We have now calculated the minimum direct gaps for 9 crystals of space group C2/m that contain oxygen, using PBE in GPAW 26.7.0, and the results are collected in the table. The crystal structures were relaxed beforehand with LDA. We did not calculate the mean atomic mass. It is simply worked out from the formula.

```
crystal,minimum direct gap (eV),mean atomic mass (u)
ZrSiGe2O8,2.3,32.71
ZnSnO3,0.9,46.42
AlInO3,2.4,37.96
Ga2O3,2.6,37.49
SiGe2SnO8,2.0,35.00
AgBiO2,1.9,87.21
TiO2,3.1,26.62
AlGaO3,3.6,28.94
HfSiGe2O8,2.5,39.99
```

The minimum direct gap ranges from 0.9 eV for ZnSnO3 up to 3.6 eV for AlGaO3. On the whole, the mean atomic mass goes down as the minimum direct gap goes up, although some crystals may not fit the trend. The trend does not hold for HfSiGe2O8 compared with SiGe2SnO8. With 2.5 eV against 2.0 eV, HfSiGe2O8 has the larger minimum direct gap, but its mean atomic mass of 39.99 u is higher than that of SiGe2SnO8, which is 35.00 u.